Crystals that contain oxygen: calculated band gaps

For 15 crystals that contain oxygen, the band gaps were calculated with PBE using FLEUR, and the results are collected in the following table. Before these calculations, the structures were relaxed with a different method, PBEsol. The mean atomic mass listed in the table is obtained from the formula, not from the calculations.

| crystal | structure | band gap (eV) | mean atomic mass (u) |
|---|---|---|---|
| Ba2SnPbO6 | P4/mmm | 0.000 | 69.7 |
| Ba3Zr2O7 | I4/mmm | 3.228 | 58.9 |
| NbAlO4 | P2_1/c | 1.714 | 30.6 |
| Rb2Zr2O5 | P4/mmm | 2.024 | 48.2 |
| AlInCu2O4 | P2/m | 1.087 | 41.6 |
| HfGeO4 | Cmmm | 1.711 | 52.5 |
| Au4SO | P-43m | 1.144 | 139.3 |
| ZrSnO3 | P4mm | 1.363 | 51.6 |
| K2O | antifluorite | 1.930 | 31.4 |
| Sr2TiNbO6 | Fm-3m | 0.000 | 41.2 |
| Yb3SnO | Pm-3m | 0.000 | 130.8 |
| HfTi3O8 | Pmmm | 1.320 | 37.5 |
| Lu2Ti2O7 | Fd-3m | 2.512 | 50.7 |
| ZrHf3O8 | P-42m | 4.401 | 62.9 |
| TaNbGeO6 | P4_2nm | 0.891 | 49.2 |

The 4 crystals that contain zirconium have a mean band gap of 2.754 eV, while the mean for the remaining crystals is 1.119 eV. Here the band gap varies without any evident dependence on the mean atomic mass. Compared with measurement, band gaps from PBE are usually too small.